# Calculated defect formation energy, maximum shift of a host atom and gap between filled and empty levels for oxygen vacancies in crystals that contain oxygen

Calculations with r2SCAN in the unnamed code provide the defect formation energy, maximum shift of a host atom and gap between filled and empty levels of 7 oxygen vacancies in crystals that contain oxygen, which are given in the table below.

| crystal | crystal structure | defect | defect formation energy (eV) | max. shift of a host atom (Å) | gap between filled and empty levels (eV) |
|---|---|---|---|---|---|
| YAlO3 | R32 | O vacancy (next to 2 Al and 2 Y), cell of 39 atoms | 7.0 | 0.15 | 1.538 |
| NbAlO4 | Pbcn | O vacancy (next to 1 Al and 2 Nb), cell of 47 atoms | 6.5 | 0.12 | 0.139 |
| Mg5Zn2O7 | C2/m | O vacancy (next to 3 Mg and 3 Zn), cell of 55 atoms | 5.7 | 0.41 | 2.864 |
| MgZnSiO4 | Imma | O vacancy (next to 1 Mg, 1 Si and 2 Zn), cell of 27 atoms | 5.6 | 0.27 | 1.760 |
| AlGaO3 | R32 | O vacancy (site 1 of 2), cell of 39 atoms | 5.4 | 0.33 | 3.897 |
| WMoO6 | Pc | O vacancy (site 1 of 6), cell of 31 atoms | 4.4 | 0.35 | 0.000 |
| Cd3Cu2Sn3O8 | C2 | O vacancy (next to 1 Cu and 1 Sn), cell of 31 atoms | 3.3 | 0.59 | 0.579 |

The O vacancy in Cd3Cu2Sn3O8 shows the largest maximum shift of a host atom in the table (0.59 Å), while the smallest belongs to the O vacancy in NbAlO4 (0.12 Å). On the whole, the crystals with the larger maximum shift of a host atom are those with the lower defect formation energy. An exception is the O vacancy in Mg5Zn2O7. Its maximum shift of a host atom of 0.41 Å exceeds the 0.33 Å of the O vacancy in AlGaO3, but its defect formation energy, 5.7 eV, is higher than that of the O vacancy in AlGaO3, 5.4 eV. A mean maximum shift of a host atom of 0.20 Å is found for the 3 crystals that contain aluminium, compared with 0.40 Å for the rest. Only neutral defects are treated, and the exchange of atoms is taken with respect to the pure elements.